We start with 10 crystals that contain yttrium. Their volume per atom and formation energy were calculated with AM05 in VASP, and the table shows the results.

| crystal | volume per atom (Å³) | formation energy (eV/atom) |
|---|---|---|
| LiYCu2P2 (P-3m1) | 14.5 | -0.8371 |
| Y2MgSe4 (spinel) | 27.7 | -1.6751 |
| YZn5 (P6/mmm) | 16.3 | -0.3092 |
| Y3Zn2Cu (P4/mmm) | 21.3 | -0.2910 |
| Y3Zn2Au (P4/mmm) | 22.0 | -0.5159 |
| YAs (rock salt) | 23.8 | -1.5526 |
| Y3Zn2Pd (P4/mmm) | 21.5 | -0.5174 |
| YNi5 (P6/mmm) | 13.0 | -0.3094 |
| Y3Zn2Ag (P4/mmm) | 22.2 | -0.3404 |
| YCo5 (P6/mmm) | 13.1 | -0.0733 |

Of all the crystals in the table, YCo5 has the highest formation energy, at -0.0733 eV/atom, and Y2MgSe4 the lowest formation energy, at -1.6751 eV/atom. A higher formation energy and a smaller volume per atom tend to go together in these crystals, even if not every crystal fits the pattern. Not every pair follows this pattern. Compare Y3Zn2Ag and LiYCu2P2: Y3Zn2Ag has the higher formation energy, -0.3404 eV/atom to -0.8371 eV/atom, and still its volume per atom, 22.2 Å³, is larger than the 14.5 Å³ of LiYCu2P2. Compare Y3Zn2Cu -0.2910 eV/atom, Y3Zn2Ag -0.3404 eV/atom, Y3Zn2Au -0.5159 eV/atom. These crystals differ in one element only, taken from successive periods of the same group, and each step down brings a fall in formation energy. If we separate out the 5 crystals that contain zinc, their formation energy averages -0.3948 eV/atom, against -0.8895 eV/atom for the others.